Table of minimum optical phonon frequency and maximum zone-centre phonon frequency without LO shift, calculated with MACE-MPA-0 in MACE, covering 13 crystals that contain lithium.

```json
[
  {"crystal": "NaLiNbO2", "structure": "P3m1", "min. optical phonon at Γ (cm⁻¹)": 113, "max. phonon at Γ, no LO shift (cm⁻¹)": 479.34},
  {"crystal": "LiMgP", "structure": "Pnma", "min. optical phonon at Γ (cm⁻¹)": 107, "max. phonon at Γ, no LO shift (cm⁻¹)": 405.63},
  {"crystal": "Li4NbSbO6", "structure": "C2", "min. optical phonon at Γ (cm⁻¹)": -106, "max. phonon at Γ, no LO shift (cm⁻¹)": 595.03},
  {"crystal": "NaLiBi2O6", "structure": "Cmmm", "min. optical phonon at Γ (cm⁻¹)": -198, "max. phonon at Γ, no LO shift (cm⁻¹)": 597.70},
  {"crystal": "Li6BrClO2", "structure": "P4/mmm", "min. optical phonon at Γ (cm⁻¹)": 100, "max. phonon at Γ, no LO shift (cm⁻¹)": 532.95},
  {"crystal": "Li12Bi4SO11", "structure": "Amm2", "min. optical phonon at Γ (cm⁻¹)": -110, "max. phonon at Γ, no LO shift (cm⁻¹)": 583.67},
  {"crystal": "LiReBiSb", "structure": "I4/mmm", "min. optical phonon at Γ (cm⁻¹)": -101, "max. phonon at Γ, no LO shift (cm⁻¹)": 283.16},
  {"crystal": "LiTbSi", "structure": "half-Heusler", "min. optical phonon at Γ (cm⁻¹)": 182, "max. phonon at Γ, no LO shift (cm⁻¹)": 397.77},
  {"crystal": "LiLaIn6", "structure": "P4/mmm", "min. optical phonon at Γ (cm⁻¹)": 49, "max. phonon at Γ, no LO shift (cm⁻¹)": 218.09},
  {"crystal": "LiHf2InO6", "structure": "Pmm2", "min. optical phonon at Γ (cm⁻¹)": -131, "max. phonon at Γ, no LO shift (cm⁻¹)": 739.73},
  {"crystal": "LiTaO3", "structure": "R-3c", "min. optical phonon at Γ (cm⁻¹)": -171, "max. phonon at Γ, no LO shift (cm⁻¹)": 898.55},
  {"crystal": "NaLi6BiO6", "structure": "R-3m", "min. optical phonon at Γ (cm⁻¹)": -102, "max. phonon at Γ, no LO shift (cm⁻¹)": 584.40},
  {"crystal": "NaLiCu2S2", "structure": "Immm", "min. optical phonon at Γ (cm⁻¹)": -29, "max. phonon at Γ, no LO shift (cm⁻¹)": 406.91}
]
```

Most crystals with a higher minimum optical phonon frequency have a lower maximum zone-centre phonon frequency without LO shift, but the trend is not strict. Compare NaLiNbO2 with LiReBiSb: NaLiNbO2 has the higher minimum optical phonon frequency (113 cm⁻¹ against -101 cm⁻¹) but the higher maximum zone-centre phonon frequency without LO shift (479.34 cm⁻¹ against 283.16 cm⁻¹). The same happens with LiMgP against LiLaIn6. LiMgP shows the higher minimum optical phonon frequency, 107 cm⁻¹ to 49 cm⁻¹, while its maximum zone-centre phonon frequency without LO shift of 405.63 cm⁻¹ is higher than the 218.09 cm⁻¹ of LiLaIn6. For the 4 entries that contain bismuth, the mean minimum optical phonon frequency comes to -128 cm⁻¹, against 13 cm⁻¹ for the others. The highest minimum optical phonon frequency in the table is that of LiTbSi (182 cm⁻¹), the lowest that of NaLiBi2O6 (-198 cm⁻¹). The minimum optical phonon frequency hardly differs between LiReBiSb (-101 cm⁻¹) and NaLi6BiO6 (-102 cm⁻¹), yet the maximum zone-centre phonon frequency without LO shift does: 283.16 cm⁻¹ against 584.40 cm⁻¹.

Negative values in the phonon table stand for imaginary frequencies. These show that the structure is not stable in this form.